### Calculated work function and density of states near the Fermi level across films that contain gold

This table gathers 9 films that contain gold and gives the work function and density of states near the Fermi level of each, as r2SCAN predicts them in VASP. A prior relaxation with PBEsol fixes the crystal structures used here.

| crystal | crystal structure | film | work function (eV) | DOS within 0.2 eV of the Fermi level (states/eV per atom) |
|---|---|---|---|---|
| Ni2Au3(111) | – | 12 Å, Ni at the surface | 4.86 | 0.49 |
| CuAu2Sn(110) | P4mm | 7.5 Å | 4.62 | 0.34 |
| ScAuGe(10-10) | P6_3mc | 11.2 Å | 4.86 | 0.46 |
| NdAu2Si2(100) | I4/mmm | 4.3 Å | 4.18 | 0.80 |
| Cu3Ag5Au(110) | – | 12 Å, Cu at the surface | 4.30 | 0.30 |
| InAu3BiSb(100) | P2_1/m | 14.8 Å | 4.20 | 0.38 |
| AuSn(110) | – | 15 Å, Au at the surface | 4.30 | 0.40 |
| Ti2CuAu(110) | P4mm | 4.5 Å | 4.35 | 1.02 |
| In3Au2Sn(10-11) | R-3m | 4.0 Å | 4.16 | 0.56 |

NdAu2Si2(100) and InAu3BiSb(100) have nearly the same work function, 4.18 eV and 4.20 eV, but clearly different densities of states near the Fermi level, 0.80 states/eV per atom and 0.38 states/eV per atom. The work function and the density of states near the Fermi level show no clear relation in this table.